Films that contain palladium: calculated surface energy, work function and density of states near the Fermi level

The following table summarizes the surface energy, work function and density of states near the Fermi level calculated for 14 films that contain palladium, where every calculation used PBE in CP2K.

| crystal | crystal structure | film | surface energy (J/m²) | work function (eV) | DOS within 0.2 eV of the Fermi level (states/eV per atom) |
|---|---|---|---|---|---|
| Pd2Pt(001) | I4/mmm | 5.9 Å | 1.6 | 5.04 | 2.245 |
| AuPd(11-20) | R-3m | 4.3 Å | 1.3 | 5.01 | 1.148 |
| Cu2Pd5(100) | C2/m | 16.4 Å | 1.5 | 4.90 | 1.329 |
| TaPd3(100) | I4/mmm | 3.9 Å | 2.0 | 4.89 | 1.144 |
| PdSi(010) | Pnma | 8.7 Å | 1.3 | 4.72 | 0.417 |
| AlPd2(010) | Pnma | 4.1 Å | 1.6 | 4.71 | 0.453 |
| NiPdSi2(100) | Pmn2_1 | 5.1 Å | 1.4 | 4.57 | 0.383 |
| Co3PdGe4(100) | C2/m | 17.3 Å | 1.7 | 4.45 | 0.705 |
| PdSn(100) | Pnma | 12.3 Å | 1.1 | 4.35 | 0.403 |
| NiPdSiGe(010) | Pmc2_1 | 18.2 Å | 1.4 | 4.34 | 0.392 |
| Pd2SiGe(001) | P2_1 | 21.4 Å | 0.8 | 4.25 | 0.362 |
| LaPd2Sb2(100) | P4/nmm | 4.7 Å | 0.6 | 4.20 | 0.590 |
| LiPd(110) | CsCl type | 4.2 Å | 1.0 | 3.84 | 0.477 |
| Ca2CdPd(010) | Amm2 | 6.2 Å | 0.6 | 2.91 | 0.476 |

Among the crystals in the table, Pd2Pt(001) has the largest work function (5.04 eV), whereas Ca2CdPd(010) has the smallest (2.91 eV). The work function and the surface energy tend to increase together, so that crystals whose work function is larger mostly show a higher surface energy. For AuPd(11-20) and Co3PdGe4(100) the tendency does not hold. With 5.01 eV, the work function of AuPd(11-20) is larger than the 4.45 eV of Co3PdGe4(100), yet its surface energy, 1.3 J/m², is lower than 1.7 J/m².